Here the calculated density and volume per atom are shown for 12 crystals that contain silver. The values come from EAM calculations carried out in LAMMPS 22 Jul 2025. The mean atomic mass follows from the formula of each crystal, so it is known before any calculation is run.

| crystal | density (g/cm³) | volume per atom (Å³) | mean atomic mass (u) |
|---|---|---|---|
| AgAu4Pd (P-6m2) | 16.4 | 16.864 | 167 |
| Ta2Ag (I4/mcm) | 14.2 | 18.374 | 157 |
| Ag2Pt (I4/mmm) | 14.3 | 15.906 | 137 |
| Ag6AuPd (P4/mmm) | 11.9 | 16.582 | 119 |
| AgPd3 (Cmmm) | 11.7 | 15.168 | 107 |
| AgPd3 (I4/mmm) | 11.7 | 15.162 | 107 |
| Ni2AgAu (C2/m) | 12.2 | 14.410 | 106 |
| Cu2AgPd (P4/mmm) | 10.0 | 14.122 | 85 |
| CoCuAg2 (P4mm) | 9.7 | 14.545 | 85 |
| Cu3Ag (I4/mmm) | 9.2 | 13.524 | 75 |
| Co5CuAg2 (P3m1) | 9.2 | 12.922 | 72 |
| AlAg (P4/nmm) | 6.7 | 16.693 | 67 |

Across most of the table, the crystals with a higher mean atomic mass are also the ones with a higher density. One exception is AgPd3 (Cmmm) compared with Ni2AgAu: its mean atomic mass is higher, 107 u against 106 u, but its density of 11.7 g/cm³ is lower than the 12.2 g/cm³ of Ni2AgAu. The atoms of AgPd3 (Cmmm) are heavier than those of Ni2AgAu, yet AgPd3 (Cmmm) is less dense. The reason is the volume per atom, which is 15.168 Å³ for AgPd3 (Cmmm) and 14.410 Å³ for Ni2AgAu. Since density is the mean atomic mass divided by this volume, the extra room outweighs the heavier atoms. The two ends of the density column are AgAu4Pd, whose value of 16.4 g/cm³ is the highest, and AlAg, whose value of 6.7 g/cm³ is the lowest. Among the crystals, 4 contain copper. Their mean density is 9.5 g/cm³, compared with 12.4 g/cm³ for the remaining ones.